Table of gap between filled and empty levels and defect formation energy for point defects in crystals that contain selenium

The table below lists the gap between filled and empty levels and defect formation energy of 7 point defects in crystals that contain selenium. All values were calculated with PBE+D3(BJ) in VASP.

```
crystal     crystal structure                                                                                defect  gap between filled and empty levels (eV)  defect formation energy (eV)
Hf2Se3S                  P3m1                                                     Hf interstitial, cell of 25 atoms                                      0.00                          -1.3
Sb2Te2Se                   P1                                     Te-on-Se antisite (3-fold site), cell of 30 atoms                                      0.12                           0.2
BiSb3Te5Se                R3m                                     Se-on-Sb antisite (site 2 of 3), cell of 30 atoms                                      0.00                           1.3
Sb4Te5Se                 C2/m                                  Sb vacancy (next to 2 Se and 4 Te), cell of 29 atoms                                      0.00                           1.7
HfSnSe2S2                P3m1  S vacancy (next to 3 Sn), −3.6% biaxial strain in the (0001) plane, cell of 23 atoms                                      0.08                           1.7
GaIn3TeSe3               P3m1                                            Se vacancy (site 1 of 3), cell of 31 atoms                                      0.27                           2.4
Ga2TeSe                 P-6m2                                                          Se vacancy, cell of 31 atoms                                      0.00                           3.1
```

Among these crystals the defect formation energy is highest for the Se vacancy in Ga2TeSe and lowest for the Hf interstitial in Hf2Se3S, with values of 3.1 eV and -1.3 eV. The defect formation energy does not follow the gap between filled and empty levels in any clear way across the crystals listed.

Defect energies in this table are for neutral defects, with atoms exchanged with the pure elements.